The table holds calculated defect formation energy, maximum shift of a host atom and maximum gap near the Fermi level. It covers 7 lithium interstitials in crystals that contain oxygen. The calculations used r2SCAN+rVV10 in the unnamed code.

```json
[
  {"crystal": "MgO", "crystal structure": "rock salt", "defect": "Li interstitial, cell of 55 atoms", "defect formation energy (eV)": 5.93, "max. shift of a host atom (Å)": 0.2, "max. gap near the Fermi level (eV)": 5.71},
  {"crystal": "ZrHfGe2O8", "crystal structure": "I-4", "defect": "Li interstitial, cell of 25 atoms", "defect formation energy (eV)": 1.70, "max. shift of a host atom (Å)": 0.2, "max. gap near the Fermi level (eV)": 4.79},
  {"crystal": "Na7Al3O8", "crystal structure": "P-1", "defect": "Li interstitial, cell of 37 atoms", "defect formation energy (eV)": 1.31, "max. shift of a host atom (Å)": 1.4, "max. gap near the Fermi level (eV)": 3.55},
  {"crystal": "Ba2ZrTiO6", "crystal structure": "P4mm", "defect": "Li interstitial, cell of 31 atoms", "defect formation energy (eV)": 1.16, "max. shift of a host atom (Å)": 0.4, "max. gap near the Fermi level (eV)": 3.16},
  {"crystal": "ZrO2", "crystal structure": "P4_2/nmc", "defect": "Li interstitial, cell of 25 atoms", "defect formation energy (eV)": 1.89, "max. shift of a host atom (Å)": 0.3, "max. gap near the Fermi level (eV)": 4.35},
  {"crystal": "MnNiHO3", "crystal structure": "Cmc2_1", "defect": "Li interstitial, cell of 25 atoms", "defect formation energy (eV)": -0.28, "max. shift of a host atom (Å)": 0.3, "max. gap near the Fermi level (eV)": 1.18},
  {"crystal": "In2O3", "crystal structure": "Pbcn", "defect": "Li interstitial, cell of 41 atoms", "defect formation energy (eV)": 0.38, "max. shift of a host atom (Å)": 0.4, "max. gap near the Fermi level (eV)": 1.53}
]
```

As a rule, the defect formation energy is higher where the maximum gap near the Fermi level is larger. The rule is not strict. Compare the Li interstitial in ZrHfGe2O8 and the Li interstitial in ZrO2. The maximum gap near the Fermi level of the Li interstitial in ZrHfGe2O8 is larger: 4.79 eV against 4.35 eV. But its defect formation energy is lower: 1.70 eV against 1.89 eV. The largest maximum gap near the Fermi level belongs to the Li interstitial in MgO, at 5.71 eV. The smallest maximum gap near the Fermi level belongs to the Li interstitial in MnNiHO3, at 1.18 eV.